**Calculation of bulk modulus and lattice parameter a for crystals of space group Pm-3n**

Calculations were carried out with the unnamed plane-wave code at the HSE06 level for 6 crystals of space group Pm-3n. The bulk modulus and lattice parameter a obtained are listed below.

```
crystal,bulk modulus (GPa),a (Å)
NiMo3,275.88,4.834
Mo3Ge,267.59,4.911
Ta3Ir,265.04,5.134
Ta3Pt,243.69,5.162
Ta3Pd,222.21,5.163
Ti3Cu,130.41,4.977
```

A tendency is observed for the bulk modulus to be lower where the lattice parameter a is larger. Ta3Pt goes against this: its lattice parameter a is larger than that of Ti3Cu (5.162 Å against 4.977 Å), yet its bulk modulus is higher (243.69 GPa against 130.41 GPa). A mean lattice parameter a of 5.153 Å is obtained for the 3 crystals that contain tantalum, compared with 4.907 Å for the rest. Among the crystals listed, the lattice parameter a is largest for Ta3Pd, at 5.163 Å, and smallest for NiMo3, at 4.834 Å.